Results for crystals of four elements: elastic constant C12 and elastic constant C11

The following table holds results for 7 crystals of four elements, namely their elastic constant C12 and elastic constant C11. These were computed with SevenNet-0 in SevenNet 0.13.0.

```
crystal            C12 (GPa)  C11 (GPa)
Ti4W2CN (P-3m1)       187.03      326.6
Mn2FeSnC (P4/mmm)     137.79      287.6
TaAlPb2O6 (Fm-3m)     133.41      258.4
LaSc2TiO6 (P-3m1)     135.51      193.6
MgZn2CdO4 (P-42m)     105.52      139.7
FePbCO2 (P4/mmm)       88.37      131.4
LaCrPO (P4/nmm)        32.67      102.6
```

Of the crystals in the table, Ti4W2CN has the highest elastic constant C12, at 187.03 GPa, and LaCrPO has the lowest, at 32.67 GPa. As a general tendency, the elastic constant C11 and the elastic constant C12 rise together: crystals whose elastic constant C11 is higher usually have a higher elastic constant C12. LaSc2TiO6 and TaAlPb2O6 are one counterexample. The elastic constant C11 of TaAlPb2O6 (258.4 GPa) is higher than that of LaSc2TiO6 (193.6 GPa), but the elastic constant C12 of TaAlPb2O6 (133.41 GPa) is lower than that of LaSc2TiO6 (135.51 GPa).